### Band gaps results for crystals that contain oxygen

The following band gaps values were obtained from GPAW calculations with HSE06@PBE. The set comprised 9 crystals that contain oxygen. The geometries used were taken from prior relaxations with PBE. The mean atomic mass column was taken from the formula, not from the calculations.

```
crystal           band gap (eV)  mean atomic mass (u)
NaNO3 (R3m)               4.677                  17.0
Rb2WO4 (spinel)           5.961                  59.8
BaCaSO (R3m)              3.375                  56.4
Rb3AuO2 (R-3c)            3.347                  80.9
HfSn3O8 (P-42m)           3.007                  55.2
Ta2Zn2O7 (C2/m)           5.353                  55.0
CaZr2PbO6 (Pmm2)          4.653                  52.6
SnO2 (I4_1/amd)           2.911                  50.2
BaGeO3 (R32)              2.055                  51.6
```

Of all entries, Rb2WO4 had the largest band gap (5.961 eV) and BaGeO3 the smallest (2.055 eV). Sorting the entries by band gap did not bring any order into the mean atomic mass. The band gap of NaNO3 (4.677 eV) was close to that of CaZr2PbO6 (4.653 eV), while the mean atomic mass differed markedly, at 17.0 u and 52.6 u.